Results for crystals of space group I-4 that contain oxygen: lattice parameter c and effective electron mass

Here are the lattice parameter c and effective electron mass of 8 crystals of space group I-4 that contain oxygen. None of these values is taken from experiment: each comes from my own PBEsol calculation in CP2K. Some of these crystals exist only on paper, and calculations like mine do not show which of them can be made.

```
crystal,c (Å),electron mass (mₑ)
WMoPb2O8,12.15,1.126
YV2InO8,11.07,1.847
YV2AlO8,10.90,3.068
YScNb2O8,10.65,5.296
ZrHfTiSiO8,10.41,2.339
ZrHfTi2O8,10.39,5.607
BaSrCaWO6,8.41,0.904
RbK2TaO8,7.84,1.467
```

I find the largest lattice parameter c for WMoPb2O8 (12.15 Å) and the smallest for RbK2TaO8 (7.84 Å). No clear tendency links the lattice parameter c to the effective electron mass among these crystals.